For 9 rubidium-doped crystals that contain oxygen, we calculated the distance to the site's neighbours, change in volume per atom and maximum gap near the Fermi level with r2SCAN as implemented in the unnamed plane-wave code.

```
crystal  crystal structure                      defect  mean distance to neighbours (Å)  change in volume (%)  max. gap near the Fermi level (eV)
Li2O                  Pnma  Rb-doped, cell of 48 atoms                            2.490                  8.73                                 5.5
BaY2O4              spinel  Rb-doped, cell of 56 atoms                            2.606                  0.34                                 3.9
K3TaO8               I-42m  Rb-doped, cell of 24 atoms                            2.769                  1.79                                 3.9
Sr3V2O8               R-3m  Rb-doped, cell of 52 atoms                            2.770                  1.23                                 4.0
BaWO4               I4_1/a  Rb-doped, cell of 24 atoms                            2.864                  1.59                                 5.1
KNbO3                 P4mm  Rb-doped, cell of 40 atoms                            2.870                  0.69                                 2.0
KCaCO3F              P-6m2  Rb-doped, cell of 28 atoms                            2.885                  1.19                                 5.0
BaTiO3                Amm2  Rb-doped, cell of 40 atoms                            2.886                  0.21                                 2.7
BaO              NiAs type  Rb-doped, cell of 36 atoms                            2.920                  0.47                                 3.0
```

On the whole, the change in volume per atom and the maximum gap near the Fermi level rise together, with a larger change in volume per atom mostly matching a larger maximum gap near the Fermi level. Rb-doped K3TaO8 and Rb-doped KCaCO3F run against this tendency. Rb-doped K3TaO8 has the larger change in volume per atom of the two (1.79 % against 1.19 %), yet its maximum gap near the Fermi level is smaller (3.9 eV against 5.0 eV). The change in volume per atom is largest for Rb-doped Li2O and smallest for Rb-doped BaTiO3.